# Table of crystals of space group Pm with their computed density, formation energy and volume per atom

For 13 crystals of space group Pm we calculated the density, formation energy and volume per atom with PBEsol in VASP, and the table collects the results.

| crystal | density (g/cm³) | formation energy (eV/atom) | volume per atom (Å³) |
|---|---|---|---|
| NaAgH2O2 | 4.4 | -0.8823 | 10.5 |
| Ta2NbVO8 | 7.7 | -2.6723 | 11.3 |
| NiIr3Si4 | 11.3 | -0.7086 | 13.7 |
| CoPdPt2Si4 | 10.0 | -0.7014 | 13.9 |
| VPt4Si3 | 12.8 | -0.5340 | 14.8 |
| YGaIn2N4 | 6.2 | -0.5208 | 14.9 |
| Cd3Pd3P2 | 8.6 | -0.2548 | 17.4 |
| In3Pt3Sn2 | 11.8 | -0.3463 | 20.5 |
| In2Ag2Au3Sb3 | 10.4 | 0.0101 | 22.4 |
| Al2Ga2InAs3P2 | 4.3 | -0.3533 | 22.7 |
| Ta2W2Te6SeS | 9.2 | -0.3210 | 24.2 |
| AlGaInSb2As | 5.1 | -0.1289 | 28.6 |
| AlIn2Sb3 | 5.3 | -0.0785 | 32.7 |

- The volume per atom spans from 10.5 Å³ for NaAgH2O2 up to 32.7 Å³ for AlIn2Sb3.
- In general, a larger volume per atom comes with a higher formation energy in this table, with some exceptions.
- Not every pair fits. For Al2Ga2InAs3P2 the volume per atom is 22.7 Å³ and for Cd3Pd3P2 it is 17.4 Å³, so Al2Ga2InAs3P2 is ahead there. Its formation energy, however, is lower: -0.3533 eV/atom for Al2Ga2InAs3P2, -0.2548 eV/atom for Cd3Pd3P2.